For 14 crystals of two elements, we worked out the minimum direct gaps. The method was PBEsol, and the program was Quantum ESPRESSO. The table shows the values. The crystal structures were relaxed with rev-vdW-DF2 before these calculations. The mean atomic mass is not a calculated result. It follows from the formula.

| crystal | structure | minimum direct gap (eV) | mean atomic mass (u) |
|---|---|---|---|
| WTe2 | P6_3/mmc | 1.0 | 146.3 |
| PbS | P6_3mc | 0.6 | 119.6 |
| PbS | Cmcm | 1.0 | 119.6 |
| PbS | rock salt | 0.3 | 119.6 |
| PbO | P4/nmm | 2.1 | 111.6 |
| GeSe | R3m | 0.4 | 75.8 |
| Sn5O6 | P2_1/c | 1.8 | 62.7 |
| GeS | Pnma | 1.1 | 52.3 |
| Ge5O6 | P2_1/c | 2.1 | 41.7 |
| SiC | zinc blende | 4.4 | 20.0 |
| SiC | wurtzite | 3.8 | 20.0 |
| SiC | P-6m2 | 1.8 | 20.0 |
| BN | Fmm2 | 4.4 | 12.4 |
| BN | P6_3/mmc | 3.5 | 12.4 |

There is a trend in the table. Crystals with a larger minimum direct gap tend to have a lower mean atomic mass. An exception is PbO. Its minimum direct gap is larger than that of GeS, at 2.1 eV against 1.1 eV. Its mean atomic mass is higher, though, at 111.6 u against 52.3 u.